## Worked example: density and mean nearest-neighbour distance of crystals that contain mercury

For 9 crystals that contain mercury, the density and mean nearest-neighbour distance are given in the following table. The values were obtained from calculations with LDA in GPAW. The mean atomic mass in the table is not a result of the calculations. It follows directly from the formula.

| crystal | density (g/cm³) | mean nearest-neighbour distance (Å) | mean atomic mass (u) |
|---|---|---|---|
| HgCdTe2 (R3m) | 7.17 | 2.7720 | 142 |
| CdHgTeSe (R3m) | 7.16 | 2.6625 | 130 |
| Zn3HgS4 (P-4m2) | 5.48 | 2.3210 | 66 |
| Zr3Nb3Hg2 (R32) | 10.47 | 2.7333 | 119 |
| HgSe (wurtzite) | 8.28 | 2.6286 | 140 |
| HgS (P6_3mc) | 7.82 | 2.5204 | 116 |
| Hg8SeS7 (P3m1) | 7.89 | 2.5272 | 119 |
| Hg4TeSe3 (Cm) | 8.28 | 2.6446 | 146 |
| ZnCdHgSe3 (P3m1) | 6.69 | 2.5105 | 103 |

- When the crystals are compared in pairs, the one with the larger mean nearest-neighbour distance usually also has the higher mean atomic mass.
- Not all crystals follow the trend, as Zr3Nb3Hg2 and HgSe show. The mean nearest-neighbour distance is larger for Zr3Nb3Hg2 (2.7333 Å versus 2.6286 Å), but the mean atomic mass of Zr3Nb3Hg2, 119 u, is lower than that of HgSe, 140 u.
- Of all crystals in the table, HgCdTe2 has the largest mean nearest-neighbour distance, 2.7720 Å, while Zn3HgS4 has the smallest mean nearest-neighbour distance, 2.3210 Å.